Calculated electron affinity, band gap and ionisation energy of single layers

Calculations with HSE06, performed in VASP 6.6.1, provide the electron affinity, band gap and ionisation energy of the 16 single layers gathered in the following table. The crystal structures entering these calculations had been relaxed with PBE in a prior step.

| crystal | electron affinity (eV) | band gap (eV) | ionisation energy (eV) |
|---|---|---|---|
| YCl3 | 2.77 | 6.6 | 9.365 |
| NiF2 | 3.71 | 6.1 | 9.825 |
| ScCl3 | 3.65 | 5.5 | 9.160 |
| LaGdBr6 | 3.05 | 5.5 | 8.513 |
| NiCl2 | 4.02 | 4.2 | 8.198 |
| YI3 | 3.15 | 4.2 | 7.312 |
| TlBr | 2.17 | 3.8 | 5.975 |
| ZnHgCl4 | 4.60 | 3.8 | 8.400 |
| NiBr2 | 4.01 | 3.4 | 7.398 |
| BiSbI6 | 3.94 | 2.9 | 6.847 |
| GaAgBr4 | 4.47 | 2.6 | 7.107 |
| GeP | 3.74 | 2.3 | 6.083 |
| Pt3Se2S4 | 4.34 | 2.3 | 6.674 |
| ZrHf3S8 | 4.94 | 2.1 | 7.007 |
| BiSb5Te3Se6 | 4.71 | 1.2 | 5.935 |
| InGeBiSe4 | 4.85 | 1.2 | 6.035 |

In most cases, a crystal with a larger band gap than another also has a higher ionisation energy. Among the departures from this tendency is TlBr. Its band gap of 3.8 eV exceeds the 2.1 eV of ZrHf3S8, whereas its ionisation energy (5.975 eV) is lower than the 7.007 eV found for ZrHf3S8. The highest ionisation energy in the table belongs to NiF2 (9.825 eV), and the lowest to BiSb5Te3Se6 (5.935 eV).